### Volume per atom, density of states near the Fermi level and density of crystals that contain carbon

This table gives volume per atom, density of states near the Fermi level and density for 11 crystals that contain carbon. They were computed in SIESTA at the revPBE level.

```
crystal          volume per atom (Å³)  DOS within 0.2 eV of the Fermi level (states/eV per atom)  density (g/cm³)
HfTi3P3C (R3m)                 14.943                                                        0.5              5.9
HfC (rock salt)                12.768                                                        0.1             12.4
Nb2Si3C5 (R3m)                 12.266                                                        0.4              4.5
TaC (NiAs type)                11.907                                                        0.4             13.5
ZrTiC2 (P4/mmm)                11.892                                                        0.2              5.7
Mn3AlC (Pm-3m)                 11.259                                                        0.9              6.0
SiC (Imm2)                     10.887                                                        0.3              3.1
TiTaC2 (P4/mmm)                10.866                                                        0.3              9.7
TiNbCN (R3m)                   10.678                                                        0.4              6.5
WC (WC type)                   10.632                                                        0.1             15.3
TiCrCN (R3m)                    9.554                                                        0.5              5.5
```

The largest volume per atom in the table belongs to HfTi3P3C, at 14.943 Å³, and the smallest to TiCrCN, at 9.554 Å³. No clear connection between the density and the volume per atom appears in these data.

Dividing the mean atomic mass (in u) by the volume per atom (in Å³) and multiplying by 1.6605 gives the density in g/cm³. At nearly equal density, 5.9 g/cm³ for HfTi3P3C and 6.0 g/cm³ for Mn3AlC, the two crystals differ clearly in volume per atom, with 14.943 Å³ and 11.259 Å³.

These results do not establish that every listed crystal can be synthesized. Some are known only from calculations.